Computed band gaps for a set of crystals that contain oxygen

Listed here are 9 crystals that contain oxygen together with their band gaps, as calculated in VASP 6.6.1 at the LDA level. The geometries come from an earlier relaxation with PBEsol. The mean atomic mass given for each crystal follows from its formula alone.

```
crystal	mean atomic mass (u)	band gap (eV)
ZrHf2NbO8 (Pmm2)	55.76	0.0
Sr2NiWO6 (I4/m)	51.38	0.4
AlGa2InO6 (Cm)	37.72	2.2
TiNbO4 (P4/mmm)	34.13	0.0
SrZrAl2O6 (R32)	32.88	3.5
V2CoO6 (C2/m)	28.53	0.0
VO2 (rutile)	27.65	0.0
TiO2 (rutile)	26.62	1.8
CrBO3 (R-3c)	22.16	1.0
```

Within this set, the mean atomic mass and the band gap vary largely independently of each other.